## Computed values for crystals of space group P3m1 that contain nitrogen: effective electron mass, band gap and lattice parameter a

These are my PBE results from VASP for 8 crystals of space group P3m1 that contain nitrogen, listing the effective electron mass, band gap and lattice parameter a of each.

<table>
<tr><th>crystal</th><th>electron mass (mₑ)</th><th>band gap (eV)</th><th>a (Å)</th></tr>
<tr><td>GaAl3N4</td><td>0.27</td><td>3.2</td><td>3.150</td></tr>
<tr><td>Sc3AlGa2N6</td><td>0.27</td><td>2.5</td><td>3.359</td></tr>
<tr><td>Sc5Al3N8</td><td>0.36</td><td>2.9</td><td>3.404</td></tr>
<tr><td>YAl2BN4</td><td>0.37</td><td>1.9</td><td>3.156</td></tr>
<tr><td>AlCuNCl</td><td>0.39</td><td>2.0</td><td>3.240</td></tr>
<tr><td>Al4InBN6</td><td>0.43</td><td>1.3</td><td>3.124</td></tr>
<tr><td>YScInN3</td><td>0.48</td><td>1.2</td><td>3.357</td></tr>
<tr><td>La3Sc2InN6</td><td>0.57</td><td>0.6</td><td>3.513</td></tr>
</table>

The band gap and the effective electron mass run against each other fairly well: a larger band gap mostly means a smaller effective electron mass, with some exceptions. It doesn't hold for every pair. For Sc5Al3N8 I get a band gap of 2.9 eV and an effective electron mass of 0.36 mₑ, for Sc3AlGa2N6 a band gap of 2.5 eV and an effective electron mass of 0.27 mₑ, so Sc5Al3N8 has the larger band gap but its effective electron mass is larger. I get a mean effective electron mass of 0.49 mₑ for the 3 crystals that contain indium and 0.33 mₑ for all others. Band gaps calculated with PBE are usually smaller than measured ones.